Computed elastic constant C44, bulk modulus, Young's modulus and density for crystals that contain indium

I calculated the elastic constant C44, bulk modulus, Young's modulus and density of 12 crystals that contain indium with PET-OMat-S, running UPET, and set out the values in the table below.

```
crystal              C44 (GPa)  bulk modulus (GPa)  Young's modulus (GPa)  density (g/cm³)
Li5InP (P4/mmm)           15.9                25.4                     36              2.4
Li2InCu (Heusler)         36.6                40.5                     38              5.1
LaIn (CsCl type)          34.0                46.6                     40              6.8
In2NiAg (Heusler)         20.6                80.2                     44              9.1
In4Ni (I4_1/a)            14.8                49.4                     48              7.4
CaIn2Si2 (P4mm)           15.6                42.0                     49              3.8
AlGa2InAs2N2 (P3m1)       32.0                75.8                     80              5.2
InNi4Sb (P-6m2)           20.2               144.2                     87              9.3
In2Pd9Sn (P-3m1)          34.6               140.9                    111             11.0
In8AsN7 (R3)              50.2                98.3                    119              7.0
Cr4GaIn (P4/nmm)          89.2               116.8                    190              7.9
InAlN2 (P4/mmm)          165.3               186.9                    299              6.4
```

Of the crystals in the table, In2Pd9Sn has the highest density, 11.0 g/cm³, and Li5InP the lowest, 2.4 g/cm³. I find that bulk modulus and density tend to rise together: where the bulk modulus is higher, the density is usually higher as well. A counterexample: InAlN2 (bulk modulus 186.9 GPa, density 6.4 g/cm³) and In2NiAg (bulk modulus 80.2 GPa, density 9.1 g/cm³). The bulk modulus of InAlN2 is higher, yet its density is lower.